In this section we turn to 11 crystals of space group F-43m, whose minimum direct gaps were calculated with HSE06@PBE using GPAW 26.7.0 and are set out in the table below. The geometries on which these values rest were obtained earlier by relaxation with r2SCAN. The mean atomic mass in the table is not a result of the calculations but follows directly from the chemical formula.

```
crystal,minimum direct gap (eV),mean atomic mass (u)
BaNaLaTeO6,5.461,52
LaAgPbTeO6,2.655,68
CsKLaAgCl6,5.780,63
KCaZrTaO6,4.611,45
BaNaHfBiO6,3.239,64
CsRbTl2Cl6,2.237,84
NaClO4,6.352,20
SrCaZrHfO6,5.385,49
CsRbPtI6,1.228,131
CsKAgSbCl6,3.323,61
ZnIn4CdO8,2.640,55
```

Of the crystals listed, NaClO4 has the largest minimum direct gap, 6.352 eV, and CsRbPtI6 the smallest, at 1.228 eV. The mean atomic mass broadly moves against the minimum direct gap, so that crystals whose minimum direct gap is larger tend to have a mean atomic mass that is lower. The tendency does not hold everywhere. Compared with KCaZrTaO6, CsKLaAgCl6 has the larger minimum direct gap (5.780 eV against 4.611 eV) but a mean atomic mass that is higher, 63 u against 45 u. The 3 crystals that contain sodium have a mean minimum direct gap of 5.017 eV, whereas the others average 3.482 eV.